The following table gives the minimum direct gap, electron affinity and ionisation energy of 13 films that contain germanium, as calculated in VASP with r2SCAN+rVV10. The structures used here come from an earlier relaxation with PBEsol.

```
crystal,crystal structure,film,minimum direct gap (eV),electron affinity (eV),ionisation energy (eV)
GeTe(100),–,"12 Å, Ge at the surface",0.4,3.8,4.23
Sr2Ca2SiGe(100),Pmn2_1,9.8 Å,0.4,2.6,3.00
Ge4SnTe5(010),Cm,6.3 Å,0.5,4.3,4.77
GeSnTeS(11-20),R3m,8.3 Å,0.9,4.0,4.83
Ge3TeSeS(010),Cm,7.9 Å,1.0,4.1,4.97
SiGe(110),zinc blende,"9.8 Å, H-capped",1.3,3.4,4.65
Si2GeSn(11-20),R3m,"8.2 Å, H-capped",1.4,3.3,4.72
PbGeO3(001),C2/m,20.1 Å,1.5,4.0,5.54
Ge2SnSe2S(11-20),P3m1,4.0 Å,1.6,3.8,5.08
Ge3Sn(11-20),R3m,"6.3 Å, H-capped",1.7,3.5,4.77
SiGeO4(010),Cmmm,6.1 Å,3.1,5.3,8.38
Al2Ge2O7(001),C2/c,13.7 Å,4.0,4.3,8.31
TiGe2O6(001),C2,17.3 Å,4.3,4.5,8.75
```

- The ionisation energy and the electron affinity mostly move in the same direction. A crystal with a higher ionisation energy usually also has a larger electron affinity.
- Comparing Ge2SnSe2S(11-20) with Ge4SnTe5(010) shows an exception. The ionisation energy of Ge2SnSe2S(11-20) is higher (5.08 eV against 4.77 eV), while its electron affinity is smaller (3.8 eV against 4.3 eV).
- Taking the 4 crystals that contain oxygen as one group, their mean ionisation energy is 7.75 eV. The remaining crystals have a mean of 4.56 eV.
- The highest ionisation energy in the table belongs to TiGe2O6(001) (8.75 eV), and the lowest belongs to Sr2Ca2SiGe(100) (3.00 eV).